For 7 point defects in crystals that contain carbon, the maximum shift of a host atom and defect formation energy were calculated with rev-vdW-DF2 using VASP, and the results are given below.

| crystal | crystal structure | defect | max. shift of a host atom (Å) | defect formation energy (eV) |
|---|---|---|---|---|
| C | R-3m | C interstitial, cell of 37 atoms | 0.15 | 8.37 |
| ZrC | R3m | Zr vacancy (site 2 of 2), cell of 27 atoms | 0.22 | 5.00 |
| GeSiC2 | R3m | Ge vacancy, cell of 27 atoms | 0.17 | 4.22 |
| WC | R3m | W vacancy (site 1 of 2), cell of 27 atoms | 0.16 | 3.93 |
| SiC | P-6m2 | Si-on-C antisite (site 1 of 2), cell of 36 atoms | 0.79 | 2.49 |
| MnC2S2N2 | P-1 | S vacancy, cell of 27 atoms | 0.68 | 1.45 |
| BiC2O3 | C2/m | C vacancy, cell of 35 atoms | 0.98 | 0.62 |

For most crystals in the table, a higher defect formation energy is accompanied by a smaller maximum shift of a host atom. One deviation is found for the Zr vacancy in ZrC and the W vacancy in WC. The defect formation energy is 5.00 eV for the Zr vacancy in ZrC and 3.93 eV for the W vacancy in WC, while the maximum shift of a host atom is 0.22 Å and 0.16 Å, so the maximum shift of a host atom of the Zr vacancy in ZrC is larger despite its higher defect formation energy. Of all entries, the C interstitial in C has the highest defect formation energy, at 8.37 eV, and the C vacancy in BiC2O3 the lowest, at 0.62 eV. Neutral defects are considered, with energies referenced to the pure elements for the atoms exchanged.